Calculations with r2SCAN in the unnamed plane-wave code supplied the maximum atomic spin moment, gap between filled and empty levels and substitution energy shown for the 6 point defects in crystals that contain zirconium in this table.

| crystal | crystal structure | defect | max. spin moment of an atom (μB) | gap between filled and empty levels (eV) | substitution energy (eV) |
|---|---|---|---|---|---|
| BaZrO3 | I4/mcm | Y-doped, cell of 40 atoms | 0.070 | 0.000 | 3.3 |
| ZrSiC2 | P3m1 | N-doped, cell of 48 atoms | 0.032 | 0.000 | -0.8 |
| ZrTiP2Cl2 | – | Bi-doped, sheet, cell of 36 atoms | 0.090 | 0.306 | 3.0 |
| ZrZnN2 | P3m1 | Ge-doped, cell of 36 atoms | 0.257 | 0.456 | 4.2 |
| ZrTiO4 | Pmc2_1 | Cl-doped, cell of 24 atoms | 0.257 | 0.558 | 3.2 |
| ZrO2 | P4_2/nmc | Au-doped, cell of 48 atoms | 0.354 | 0.852 | 12.7 |

There is a broad tendency for the gap between filled and empty levels to follow the maximum atomic spin moment, so that a larger maximum atomic spin moment mostly comes with a larger gap between filled and empty levels.

The defects are neutral, and their energies refer to atoms exchanged with the pure elements.